## Minimum direct gaps of crystals that contain magnesium

The minimum direct gaps of 6 crystals that contain magnesium were calculated with PBEsol in FLEUR and are listed below. The geometries used here come from a relaxation with PBE+D3(BJ). Unlike the other columns, the mean atomic mass is not a result of the calculations but of the formula.

| crystal | structure | minimum direct gap (eV) | mean atomic mass (u) |
|---|---|---|---|
| MgBr2 | CdI2 type | 4.2 | 61.37 |
| MgSnO2 | I4mm | 2.0 | 43.75 |
| MgSnO2 | Imma | 1.7 | 43.75 |
| Mg2PI | R3m | 1.1 | 51.62 |
| Mg2PBr | R3m | 0.4 | 39.87 |
| Mg2PCl | R3m | 0.2 | 28.76 |

In most cases, the crystal with the higher mean atomic mass also has the larger minimum direct gap. An exception: the mean atomic mass of Mg2PI is higher than that of MgSnO2 (I4mm) (51.62 u against 43.75 u), but its minimum direct gap is smaller (1.1 eV against 2.0 eV).